For 8 crystals of the NiAs type, the lattice parameter c, elastic constant C44 and shear modulus were calculated with VASP at the PBEsol level. The results are given in the table.

```
crystal,c (Å),C44 (GPa),shear modulus (GPa)
CdO,5.7376,12,30
TiS,6.4117,182,105
BaO,6.5380,25,30
NbAs,7.0050,200,100
CdTe,7.0393,9,11
AlRu,7.9024,69,70
CoRh,8.3133,88,117
LaI,9.4504,57,36
```

The highest elastic constant C44 in the table is found for NbAs (200 GPa), and the lowest for CdTe (9 GPa). A higher shear modulus is, in most cases, accompanied by a higher elastic constant C44. Not every pair fits. For CoRh the shear modulus is 117 GPa and the elastic constant C44 is 88 GPa. For NbAs they are 100 GPa and 200 GPa. The elastic constant C44 of CoRh is lower, although its shear modulus is higher.